Computed substitution energy and density of states near the Fermi level for point defects in crystals that contain zinc

For 20 point defects in crystals that contain zinc, the substitution energy and density of states near the Fermi level were calculated with PBEsol using VASP, and the results are given in the table.

```
crystal      crystal structure                                                              defect  substitution energy (eV)  DOS within 0.4 eV of the Fermi level (states/eV per atom)
CaZn2Sb2                 P-3m1                                          Te-doped, cell of 30 atoms                     −0.13                                                      0.163
ZnSnAs2                    R3m                                           C-doped, cell of 28 atoms                      2.73                                                      0.163
Lu2Zn17                   R-3m                                          Cd-doped, cell of 38 atoms                      0.74                                                      0.232
Zn7Mo                    Fm-3m                                          Li-doped, cell of 32 atoms                     −1.18                                                      0.245
La2Zn17                   R-3m                                          Zr-doped, cell of 38 atoms                      1.20                                                      0.250
ZrZn4Sb2As2             P4/mmm                                          Bi-doped, cell of 36 atoms                      2.54                                                      0.263
ZnCu                 CsCl type                                          Hf-doped, cell of 32 atoms                      0.79                                                      0.334
ZnNiSb            half-Heusler                                          Au-doped, cell of 24 atoms                      0.54                                                      0.339
Zn2Al3                    Immm                                          Hg-doped, cell of 35 atoms                      0.35                                                      0.348
Zn2AuPtGe2                 R3m                                          Al-doped, cell of 24 atoms                     −0.61                                                      0.377
ZnCuS2                    P3m1  Sb-doped, +2% biaxial strain in the (0001) plane, cell of 36 atoms                     −0.59                                                      0.379
Li6ZnCd                   R-3m                                          Au-doped, cell of 32 atoms                     −1.28                                                      0.405
LaYZn5Pd5                 P3m1                                          Ga-doped, cell of 36 atoms                     −0.21                                                      0.430
ZnCuO2                    P3m1                                           P-doped, cell of 36 atoms                      1.90                                                      0.637
ZnAlPt6                 P4/mmm                                          Ga-doped, cell of 32 atoms                      1.07                                                      0.685
ZrZnNi4                  F-43m                                          Ti-doped, cell of 24 atoms                      0.68                                                      0.712
Ti3Zn3N                  Fd-3m                                           C-doped, cell of 28 atoms                      2.20                                                      0.717
HfZn2              cubic Laves                                          Mo-doped, cell of 24 atoms                      0.38                                                      0.850
Ti2Zn                   I4/mmm                                          Cu-doped, cell of 27 atoms                      0.19                                                      0.911
MnZnNi6                 P4/mmm                                          Al-doped, cell of 32 atoms                     −1.25                                                      1.151
```

When the table is divided into the 3 crystals that contain nickel and the others, mean densities of states near the Fermi level of 0.734 states/eV per atom and 0.435 states/eV per atom are found, respectively. Within this set, the density of states near the Fermi level cannot be inferred from the substitution energy, as no clear trend connects the two.

Neutral defects are assumed throughout, and atoms added or removed are taken from or given to the pure elements.